Films that contain germanium compared by minimum direct gap and ionisation energy

Below are 8 films that contain germanium with their minimum direct gap and ionisation energy, all calculated with HISS using the unnamed code. All crystal structures had first been relaxed with HSE06.

```
crystal            crystal structure    film  minimum direct gap (eV)  ionisation energy (eV)
SrGeF6(110)                    Fm-3m  11.9 Å                     8.19                   10.69
In2GeTe(110)                   I-42d   9.0 Å                     1.54                    5.10
Ga2GeTe(110)                   I-42d  12.6 Å                     1.56                    5.15
Ag2GeTeS2(100)                  Imm2   4.1 Å                     2.68                    6.20
Ca2Ge3O8(110)                   C2/m   5.1 Å                     5.84                    8.74
GeO2(101)                   P4_12_12   4.1 Å                     6.56                   10.30
K2Ge2Pb2O7(10-10)                P-3  15.0 Å                     4.30                    6.09
GeN2(001)                       Pa-3  11.7 Å                     3.44                    5.85
```

Where the minimum direct gap is larger, the ionisation energy tends to be higher as well. K2Ge2Pb2O7(10-10) and Ag2GeTeS2(100) go against it. Although the minimum direct gap of K2Ge2Pb2O7(10-10) (4.30 eV) is larger than that of Ag2GeTeS2(100) (2.68 eV), its ionisation energy (6.09 eV) is lower than the 6.20 eV of Ag2GeTeS2(100).